The table gives minimum direct gap and surface energy for 9 films with (11-20) faces, calculated with LDA in Quantum ESPRESSO 7.5.

```
crystal,crystal structure,film,minimum direct gap (eV),surface energy (J/m²)
ZnHgTeSe(11-20),R3m,8.5 Å,1.06,0.20
Ga3As2N(11-20),P3m1,3.7 Å,2.14,0.35
Zn2CdSe3(11-20),P3m1,6.1 Å,1.68,0.48
MgZn3CdS5(11-20),R3m,7.7 Å,2.41,0.57
Al2Ga3As2P3(11-20),R3m,7.8 Å,1.40,0.92
LiTaO3(11-20),R3c,5.1 Å,3.88,1.37
ScZnAlO4(11-20),R3m,8.0 Å,3.24,1.43
B3SbAsP(11-20),P3m1,6.8 Å,0.48,1.52
InAlN2(11-20),P3m1,4.9 Å,0.71,1.85
```

At the ends of the surface energy range stand ZnHgTeSe(11-20), with 0.20 J/m², and InAlN2(11-20), with 1.85 J/m². The table shows no clear tendency connecting minimum direct gap with surface energy. The 3 crystals that contain aluminium have a mean surface energy of 1.40 J/m², the others one of 0.75 J/m².